Gap between filled and empty levels and outward shift of the neighbours of point defects in crystals that contain silicon

In this section I turn to 8 point defects in crystals that contain silicon. Their gap between filled and empty levels and outward shift of the neighbours, as listed below, come from calculations with PBE that I carried out in VASP.

| crystal | crystal structure | defect | gap between filled and empty levels (eV) | mean outward shift of neighbours (Å) |
|---|---|---|---|---|
| Ge2SiN4 | Imma | Ge-on-Si antisite, cell of 28 atoms | 2.292 | 0.07 |
| Si2GeSn3N8 | Pm | Ge-on-Sn antisite (site 3 of 3), cell of 28 atoms | 1.128 | −0.15 |
| Si2Ge | C2/m | Si-on-Ge antisite, cell of 36 atoms | 0.619 | −0.04 |
| Si4Ge3Sn3 | R3m | Si-on-Ge antisite (next to 1 Ge and 3 Si), cell of 30 atoms | 0.232 | −0.05 |
| SiGe5 | Imm2 | Ge vacancy (next to 2 Ge and 2 Si), cell of 29 atoms | 0.000 | −0.27 |
| SiGeO4 | Cmmm | Ge vacancy, cell of 23 atoms | 0.000 | 0.08 |
| Si2Ge3SnN8 | Pm | N vacancy (site 4 of 8), cell of 27 atoms | 0.000 | 0.15 |
| Si2GeSn | Pmm2 | Ge-on-Sn antisite, −2.4% biaxial strain in the (001) plane, cell of 32 atoms | 0.000 | −0.13 |

The mean gap between filled and empty levels is 1.140 eV for the 3 crystals that contain nitrogen and 0.170 eV for all the others. For these crystals, outward shift of the neighbours and gap between filled and empty levels seem to vary independently of one another.